# Crystals of space group R-3m that contain selenium, computed elastic constant C13, density of states near the Fermi level and bulk modulus

The table below lists the elastic constant C13, density of states near the Fermi level and bulk modulus of 11 crystals of space group R-3m that contain selenium, calculated with LDA in CP2K 2026.2.

```
crystal,C13 (GPa),DOS within 0.2 eV of the Fermi level (states/eV per atom),bulk modulus (GPa)
Sc2Te2Se,15.7,0.14,35.91
In2Se3,25.7,0.13,44.41
Sb2Se3,30.7,0.32,47.70
GeBi2Te2Se2,47.7,0.38,54.11
SnSb2Te2Se2,48.8,0.26,58.20
GeSb2Te2Se2,49.0,0.12,58.73
GeBi2Se4,52.5,0.39,56.93
ZnPbSe2,55.0,0.08,71.88
ZnGeSe2,56.3,0.19,77.43
Cd2SeS,60.3,0.27,80.77
Hg2SeS,68.2,0.47,83.37
```

- In most cases, a crystal with a higher bulk modulus also has a higher elastic constant C13.
- Comparing SnSb2Te2Se2 with GeBi2Se4 gives a counterexample. The bulk modulus is higher for SnSb2Te2Se2 (58.20 GPa against 56.93 GPa), while the elastic constant C13 is lower (48.8 GPa against 52.5 GPa).
- The mean bulk modulus is 51.74 GPa among the 4 crystals that contain tellurium and 66.07 GPa among those that do not.